# Calculated band gaps for crystals that contain potassium

For 10 crystals that contain potassium, the band gaps were calculated with PBE0@PBE using GPAW 26.7.0. The values are given below. The structures used were not relaxed with the present method but had been relaxed earlier with PBEsol. Unlike the other columns, the mean atomic mass is taken from the formula rather than from the calculations.

```json
[
  {"crystal": "KLi3GeO4", "structure": "P-1", "mean atomic mass (u)": 21.8, "band gap (eV)": 6.20},
  {"crystal": "KO", "structure": "P6_3/mmc", "mean atomic mass (u)": 27.5, "band gap (eV)": 5.09},
  {"crystal": "KBrF6", "structure": "R-3", "mean atomic mass (u)": 29.1, "band gap (eV)": 5.95},
  {"crystal": "KNbO3", "structure": "cubic perovskite", "mean atomic mass (u)": 36.0, "band gap (eV)": 4.09},
  {"crystal": "KAgGeO3", "structure": "C2/c", "mean atomic mass (u)": 44.6, "band gap (eV)": 2.97},
  {"crystal": "K2Se", "structure": "antifluorite", "mean atomic mass (u)": 52.4, "band gap (eV)": 3.78},
  {"crystal": "CsKF2", "structure": "P4/mmm", "mean atomic mass (u)": 52.5, "band gap (eV)": 7.85},
  {"crystal": "RbKSn2O3", "structure": "R-3m", "mean atomic mass (u)": 58.6, "band gap (eV)": 2.28},
  {"crystal": "KYHf2S6", "structure": "Amm2", "mean atomic mass (u)": 67.7, "band gap (eV)": 2.31},
  {"crystal": "KYHf2Se6", "structure": "Amm2", "mean atomic mass (u)": 95.9, "band gap (eV)": 1.70}
]
```

The smallest band gap is obtained for KYHf2Se6 (1.70 eV) and the largest band gap for CsKF2 (7.85 eV). A higher mean atomic mass mostly goes together with a smaller band gap in this table. Exceptions exist, such as CsKF2 compared with KO. The mean atomic mass of CsKF2 (52.5 u) is higher than that of KO (27.5 u), but its band gap (7.85 eV) is larger than 5.09 eV. The band gap of K2Se (3.78 eV) and that of CsKF2 (7.85 eV) differ clearly, even though their mean atomic mass is almost the same (52.4 u and 52.5 u).